**Formation energy and maximum atomic spin moment of crystals of space group Ima2**

For 8 crystals of space group Ima2, we calculated the formation energy and maximum atomic spin moment with PBEsol, running VASP 6.6.1. Here is what came out. The mean atomic mass in the table follows from the formula alone, so no calculation was needed for it.

```
crystal,formation energy (eV/atom),mean atomic mass (u),max. spin moment of an atom (μB)
TiCrCuS4,-0.95,42,2.66
FeCoB,-0.35,42,1.94
TiCrCuTe4,-0.34,96,2.87
FePdB,-0.11,58,2.28
FeSnPb,0.14,127,1.91
InFePb,0.19,126,2.19
FeGePb,0.19,112,1.81
FeSiPb,0.23,97,1.42
```

As a rough rule here, the larger the maximum atomic spin moment, the lower the formation energy. The trend does not hold for FePdB compared with FeCoB. With 2.28 μB against 1.94 μB, FePdB has the larger maximum atomic spin moment, but its formation energy of -0.11 eV/atom is higher than that of FeCoB, which is -0.35 eV/atom.

Compare FeCoB and FeSnPb. Their maximum atomic spin moment values, 1.94 μB and 1.91 μB, are nearly equal, whereas their formation energy values, -0.35 eV/atom and 0.14 eV/atom, are clearly apart. At the top end of the maximum atomic spin moment column is TiCrCuTe4 (2.87 μB), and at the bottom end is FeSiPb (1.42 μB). The maximum atomic spin moment grows steadily along FeSiPb 1.42 μB, FeGePb 1.81 μB, FeSnPb 1.91 μB, where only one element moves down its group.